**Films with (010) faces that contain selenium: surface energy and band gap**

Below you'll find the surface energy and band gap of 15 films with (010) faces that contain selenium. Everything was calculated in the unnamed code at the r2SCAN level.

```
crystal            crystal structure    film  surface energy (J/m²)  band gap (eV)
RuPSe(010)                    P2_1/c   8.9 Å                   1.26            0.0
Mg2CdSeS2(010)                Cmc2_1   7.1 Å                   0.51            3.0
Lu2Se3(010)                     Immm   8.3 Å                   0.48            1.9
Mg2CdSe3(010)                     Cc  12.7 Å                   0.46            2.7
ZnGaAgSe3(010)                    Cm   6.0 Å                   0.36            1.9
Sc2GeTe3Se(010)                 Imm2   8.7 Å                   0.32            0.4
Zn4CdTeSe4(010)                 Imm2   4.1 Å                   0.31            1.9
Cu2SiSe3(010)                     Cc   5.8 Å                   0.31            0.0
Mg2Cd3Te3Se2(010)                 Cm   4.5 Å                   0.30            2.8
Cd2HgSeS2(010)                    Cm   4.1 Å                   0.29            2.0
Cd4HgTe4Se(010)                 Imm2  11.4 Å                   0.29            1.1
TlAgSe(010)                     Pnma   9.2 Å                   0.29            1.5
Pb3Se2S(010)                    Immm  12.1 Å                   0.19            1.5
Ag2SnTe2Se(010)               Cmc2_1  13.4 Å                   0.14            0.6
MgSn2Pb2Se5(010)                Imm2  12.0 Å                   0.12            1.0
```

Sorting by surface energy doesn't put band gap in any recognisable order here. The range of surface energy runs from 0.12 J/m² for MgSn2Pb2Se5(010) up to 1.26 J/m² for RuPSe(010).